# Table of net spin moment per atom, basal-plane Drude plasma energy and c-axis product of resistivity and mean free path for crystals of space group P4mm

Calculated net spin moment per atom, basal-plane Drude plasma energy and c-axis product of resistivity and mean free path are given here for 12 crystals of space group P4mm. The method is PBE, and the program is VASP.

| crystal | net moment per atom (μB) | basal-plane Drude plasma energy (eV) | c-axis product of resistivity and mean free path (×10⁻¹⁶ Ω m²) |
|---|---|---|---|
| CoNi2Pt | 0.85 | 6.5 | 9.3 |
| FeNi2Pt | 1.08 | 6.5 | 12.9 |
| CoRuSiGe | 0.19 | 4.8 | 18.7 |
| TiCoCuPt | 0.07 | 3.3 | 29.7 |
| CoNiCuPt | 0.60 | 5.9 | 10.5 |
| FeCo2Pd | 1.63 | 6.4 | 13.2 |
| Fe2CoNi | 1.83 | 5.9 | 8.1 |
| TiTaCoRu | 0.39 | 4.3 | 13.2 |
| Al2CoNi2Pt | 0.24 | 4.5 | 17.9 |
| CoNiPdPt | 0.81 | 6.5 | 9.8 |
| TiCoCuRu | 0.27 | 3.7 | 7.9 |
| CrFe2Ni | 1.16 | 5.5 | 10.4 |

A higher basal-plane Drude plasma energy mostly goes with a larger net spin moment per atom. This is a tendency, not a strict rule. The tendency fails for CoNi2Pt and Fe2CoNi. The basal-plane Drude plasma energy is 6.5 eV for CoNi2Pt and 5.9 eV for Fe2CoNi. The net spin moment per atom is 0.85 μB for CoNi2Pt and 1.83 μB for Fe2CoNi, so that of CoNi2Pt is smaller. The net spin moment per atom ranges from 0.07 μB for TiCoCuPt to 1.83 μB for Fe2CoNi. The 4 crystals that contain iron have a mean net spin moment per atom of 1.43 μB. For the others the mean is 0.43 μB.